Worked example: density of states near the Fermi level and maximum atomic spin moment of films that contain iron

We start from 7 films that contain iron. For each of them the table gives the density of states near the Fermi level and maximum atomic spin moment, calculated at the PBE level with GPAW 26.7.0. Keep in mind that the geometries come from a PBEsol relaxation carried out beforehand.

```
crystal        crystal structure                     film  DOS within 0.2 eV of the Fermi level (states/eV per atom)  max. spin moment of an atom (μB)
MnGaFeBi(100)             Pmn2_1                    6.2 Å                                                      0.697                             3.211
FePt(101)                 P4/mmm                    8.7 Å                                                      0.901                             2.950
FeNi(101)                      –  10 Å, Fe at the surface                                                      0.862                             2.719
MgFeCuMo(110)               P4mm                    7.5 Å                                                      0.755                             2.640
FeCo(010)                   Cmme                    4.0 Å                                                      0.940                             2.627
GaFe3(0001)             P6_3/mmc                    8.2 Å                                                      0.853                             2.351
FeB(001)                    Cmcm                    5.9 Å                                                      0.776                             1.663
```

Knowing the maximum atomic spin moment of a crystal here tells us little about its density of states near the Fermi level. Although MgFeCuMo(110) and FeCo(010) agree closely in maximum atomic spin moment (2.640 μB and 2.627 μB), the density of states near the Fermi level of MgFeCuMo(110) is 0.755 states/eV per atom and that of FeCo(010) is 0.940 states/eV per atom.